For a first look at crystals of space group P6_3/mmc, the table shows the density, shear modulus, Poisson's ratio and elastic constant C13 of 9 of them, as calculated with SevenNet-0 in SevenNet 0.13.0.

\begin{tabular}{lrrrr}
\hline
crystal & density (g/cm³) & shear modulus (GPa) & Poisson's ratio & C13 (GPa) \\
\hline
Zr2SnC & 7.1 & 44 & 0.343 & 103.37 \\
Zr2InC & 6.9 & 41 & 0.346 & 95.11 \\
Sr3BPO3 & 3.7 & 29 & 0.255 & 30.22 \\
AlAuS2 & 5.9 & 25 & 0.315 & 33.27 \\
Al & 2.7 & 23 & 0.369 & 63.62 \\
AlInS3 & 3.7 & 22 & 0.369 & 54.62 \\
BaCuO3 & 5.9 & 20 & 0.385 & 41.07 \\
NaAgSn & 6.2 & 16 & 0.359 & 31.86 \\
ScInSe3 & 4.8 & 8 & 0.433 & 33.16 \\
\hline
\end{tabular}

There is a tendency here: a higher Poisson's ratio usually goes along with a lower shear modulus. Zr2SnC and Sr3BPO3 go against this. With 0.343, Zr2SnC has the higher Poisson's ratio (for Sr3BPO3 it is 0.255), but the shear modulus of Zr2SnC, 44 GPa, is higher than that of Sr3BPO3, 29 GPa. Zr2InC and AlAuS2 are another exception: Zr2InC has the higher Poisson's ratio (0.346 against 0.315), yet its shear modulus is higher than that of AlAuS2 (41 GPa against 25 GPa). If you take only the 3 crystals that contain indium, their Poisson's ratio averages 0.383, compared with 0.338 for the rest.